# Tabulated surface energy, work function and mean nearest-neighbour distance for films with (010) faces

Collected below are the surface energy, work function and mean nearest-neighbour distance of 14 films with (010) faces, obtained from PBE calculations carried out with GPAW 26.7.0.

```
crystal         crystal structure    film  surface energy (J/m²)  work function (eV)  mean nearest-neighbour distance (Å)
Ba2Sn(010)                   Pnma   5.7 Å                   0.34                1.96                                3.420
InCd(010)                    Cmmm  18.9 Å                   0.35                4.01                                3.220
In8CuAu(010)                 C222   6.1 Å                   0.38                4.03                                2.797
NaLaGa8(010)                 C2/m   6.6 Å                   0.64                3.93                                2.771
TiAl6Mo(010)                 C2/m   9.5 Å                   1.80                4.35                                2.669
PdSe2(010)                   Pa-3  12.5 Å                   0.21                4.93                                2.479
TaIrSi(010)                  Pnma   7.6 Å                   2.83                4.84                                2.477
Pd2SiGe(010)               Pmc2_1  12.6 Å                   1.40                4.33                                2.466
PdPtSi2(010)               P2_1/m   5.4 Å                   1.34                4.66                                2.406
NiGe(010)                    Pnma   3.5 Å                   1.18                4.84                                2.390
TiVCo2Si2(010)             P2_1/m   3.6 Å                   2.40                4.63                                2.299
ZrTa4C5(010)                 Immm   6.8 Å                   1.53                3.36                                2.187
HfTi2N3(010)                 Immm   8.7 Å                   1.35                2.58                                2.101
WMoC(010)                  Pna2_1  12.2 Å                   3.07                4.20                                2.086
```

No clear relation between work function and surface energy emerges from this table.